This table covers 6 crystals of four elements. It shows Fermi velocity and density of states near the Fermi level. These were computed with r2SCAN+D3(BJ), using VASP 6.6.1. The crystal structures were relaxed beforehand with PBE+D3(BJ). The mean atomic mass is not a calculated result. It follows from the formula.

| crystal | mean atomic mass (u) | mean Fermi velocity (×10⁵ m/s) | DOS within 0.2 eV of the Fermi level (states/eV per atom) |
|---|---|---|---|
| MgCuPI (R3m) | 61.4 | 3.80 | 0.5 |
| InHgSeS (P-6m2) | 106.6 | 7.92 | 0.3 |
| LiDyPCl (R3m) | 59.0 | 0.71 | 0.8 |
| InAgSeO (Pmm2) | 79.4 | 3.97 | 0.2 |
| GaAgSeS (Amm2) | 72.2 | 9.05 | 0.2 |
| MgCuPCl (R3m) | 38.6 | 6.37 | 0.3 |

For the 3 crystals that contain selenium, the mean density of states near the Fermi level comes to 0.2 states/eV per atom. For all other crystals, it comes to 0.5 states/eV per atom. Density of states near the Fermi level and Fermi velocity tend to move in opposite directions. Where the density of states near the Fermi level is higher, the Fermi velocity is usually lower. The tendency does not hold for InHgSeS and InAgSeO. The density of states near the Fermi level is 0.3 states/eV per atom for InHgSeS and 0.2 states/eV per atom for InAgSeO. The Fermi velocity is 7.92 ×10⁵ m/s for InHgSeS and 3.97 ×10⁵ m/s for InAgSeO, so higher for InHgSeS.